For 10 crystals of two elements I calculated the electronic permittivity and minimum direct gap with r2SCAN, using the unnamed plane-wave code. The results are in the table below. All structures come from an earlier relaxation with PBE. The mean atomic mass is not a calculated result. It follows from the formula.

| crystal | structure | electronic relative permittivity | minimum direct gap (eV) | mean atomic mass (u) |
|---|---|---|---|---|
| TlI | rock salt | 5.093 | 2.565 | 165.64 |
| RbAu | CsCl type | 4.985 | 2.133 | 141.22 |
| Ge3N4 | P31c | 4.934 | 2.441 | 39.13 |
| HgSe | P3_221 | 7.697 | 1.477 | 139.78 |
| Si3N4 | P31c | 4.048 | 5.329 | 20.04 |
| CaH2 | Pnma | 4.094 | 4.248 | 14.03 |
| AlSb | zinc blende | 10.363 | 1.844 | 74.37 |
| Si3N4 | P6_3/m | 4.038 | 5.111 | 20.04 |
| SnF2 | P4_12_12 | 3.078 | 4.288 | 52.24 |
| Si3N4 | I-43d | 4.414 | 4.825 | 20.04 |

Crystals with a higher electronic permittivity mostly have a smaller minimum direct gap, though not in every case. One case against the trend: for Si3N4 (P31c) the electronic permittivity is 4.048 and the minimum direct gap is 5.329 eV, for SnF2 the electronic permittivity is 3.078 and the minimum direct gap is 4.288 eV. The higher electronic permittivity here comes with the larger minimum direct gap. Of all entries, AlSb has the highest electronic permittivity, at 10.363, and SnF2 has the lowest, at 3.078.